Crystals of space group P2_1/c that contain platinum: lattice parameter a, density and lattice parameter b

For 7 crystals of space group P2_1/c that contain platinum, the table gives lattice parameter a, density and lattice parameter b as calculated with PBEsol in GPAW 26.7.0.

```
crystal    a (Å)  density (g/cm³)   b (Å)
Pt2SiGe    5.679            13.08  6.0048
NiPtGe2    7.102            11.31  5.9361
PdPtTe4    6.585             9.50  6.5757
PtSeS      8.210             7.95  5.5154
PdPtSe2S2  5.676             6.96  7.9390
PdPtAs4    5.988             9.30  5.9872
Al9Pt2     6.390             5.84  6.3725
```

At the top of the range, PdPtSe2S2 reaches a lattice parameter b of 7.9390 Å. At the bottom stands PtSeS with 5.5154 Å. A tendency is clear: where the lattice parameter b is larger, the lattice parameter a is mostly smaller.

PdPtTe4 runs against this: its lattice parameter b is larger than that of Pt2SiGe (6.5757 Å against 6.0048 Å), yet its lattice parameter a, 6.585 Å, is larger than the 5.679 Å of Pt2SiGe. The lattice parameter b hardly separates Pt2SiGe (6.0048 Å) from NiPtGe2 (5.9361 Å). Their lattice parameter a, however, does: 5.679 Å for Pt2SiGe and 7.102 Å for NiPtGe2. Taking the 3 crystals that contain palladium as one group, their mean lattice parameter b is 6.8340 Å, against 5.9572 Å for the rest.